Electron affinity, band gap and ionisation energy of single layers that contain sulfur

The table lists the electron affinity, band gap and ionisation energy of 9 single layers that contain sulfur. All values were calculated with LDA in GPAW. The crystal structures had been relaxed beforehand with r2SCAN.

| crystal | electron affinity (eV) | band gap (eV) | ionisation energy (eV) |
|---|---|---|---|
| ZrSnS4 | 6.5 | 0.22 | 6.76 |
| HfSnS4 | 6.5 | 0.23 | 6.75 |
| HfTiS4 | 5.9 | 0.41 | 6.29 |
| ZrHfSn2S8 | 5.6 | 1.19 | 6.80 |
| Bi2Sb2Te4SeS | 4.8 | 0.60 | 5.40 |
| VReS4 | 4.8 | 1.01 | 5.80 |
| Pt3Se4S2 | 4.7 | 1.28 | 5.96 |
| Pt3Te2Se2S2 | 4.6 | 0.71 | 5.34 |
| W2Te3S | 3.9 | 1.06 | 4.94 |

Where the electron affinity is larger, the band gap is usually smaller. For ZrHfSn2S8 and Pt3Te2Se2S2 the order is not as expected. ZrHfSn2S8 has a larger electron affinity (5.6 eV against 4.6 eV) and a larger band gap (1.19 eV against 0.71 eV). The band gap ranges from 0.22 eV for ZrSnS4 to 1.28 eV for Pt3Se4S2.